**Table of electron affinity, band gap and ionisation energy for films that contain silicon**

Here are 7 films that contain silicon. For each I give the electron affinity, band gap and ionisation energy as I calculated them at the rev-vdW-DF2 level with CP2K. The atomic positions and cells were taken from a prior r2SCAN relaxation.

```
crystal	crystal structure	film	electron affinity (eV)	band gap (eV)	ionisation energy (eV)
SiO2(110)	C222_1	13.0 Å	4.8	1.7	6.488
Si2GeC(110)	I-42d	3.5 Å	4.4	0.7	5.124
Si3Ge2C(11-20)	P3m1	3.6 Å	4.4	0.6	5.013
Ag2HgSiTe4(100)	I-42m	6.3 Å	4.1	1.0	5.112
MgSiN2(010)	Pna2_1	12.9 Å	2.8	3.0	5.727
Y2Si2O7(010)	P2_1/c	16.2 Å	2.6	4.1	6.646
BaMgSi(100)	P4/nmm	4.6 Å	2.0	0.3	2.256
```

As far as I can see, ionisation energy and band gap tend to rise together here. SiO2(110) and MgSiN2(010) don't fit the trend. Although SiO2(110) has the higher ionisation energy (6.488 eV versus 5.727 eV), its band gap is smaller: 1.7 eV against 3.0 eV. Of all the crystals here, Y2Si2O7(010) has the highest ionisation energy, 6.646 eV, and BaMgSi(100) the lowest ionisation energy, 2.256 eV.